We calculated the ionisation energy, electron affinity and surface energy of 15 films with (11-20) faces with PBE, using Quantum ESPRESSO. The results are listed below.

```
crystal           crystal structure    film  ionisation energy (eV)  electron affinity (eV)  surface energy (J/m²)
Na6SiTe(11-20)                P-6m2  10.6 Å                    2.53                    2.50                    0.2
Pb2SeS(11-20)                  R-3m  10.8 Å                    4.44                    4.30                    0.4
SiPb(11-20)                wurtzite   8.8 Å                    4.60                    4.27                    0.5
SnPb2Se2S(11-20)               P3m1   4.3 Å                    4.68                    3.27                    0.2
GaAlSb2(11-20)                  R3m   6.6 Å                    4.74                    4.65                    0.5
AlIn2As3(11-20)                P3m1   8.5 Å                    5.08                    4.01                    0.5
AlGaInN3(11-20)                P3m1   4.9 Å                    5.11                    4.36                    1.5
Ga3In2As5(11-20)                R3m   4.2 Å                    5.19                    3.68                    0.4
Al3GaAs3P(11-20)                R3m  10.0 Å                    5.29                    4.45                    0.7
Zn3TeSeS(11-20)                P3m1   8.2 Å                    5.54                    3.77                    0.2
Al5AsP4(11-20)                  R3m   7.9 Å                    5.66                    4.33                    0.8
AlP(11-20)                 wurtzite  11.7 Å                    5.76                    3.88                    0.8
Cd5Se2S3(11-20)                 R3m   6.4 Å                    5.79                    4.19                    0.3
Zn5SeS4(11-20)                  R3m   7.8 Å                    6.00                    3.73                    0.4
LiCl(11-20)                wurtzite   9.8 Å                    7.56                    1.70                    0.2
```

GaAlSb2(11-20) has the largest electron affinity in the table, 4.65 eV, and LiCl(11-20) has the smallest electron affinity, 1.70 eV. The surface energy and the electron affinity tend to rise together: a higher surface energy usually comes with a larger electron affinity. AlP(11-20) and Pb2SeS(11-20) go against this tendency. AlP(11-20) has the higher surface energy (0.8 J/m² against 0.4 J/m²), yet its electron affinity is smaller: 3.88 eV against 4.30 eV. For the 6 entries that contain aluminium, the mean electron affinity comes to 4.28 eV. The other entries average 3.49 eV.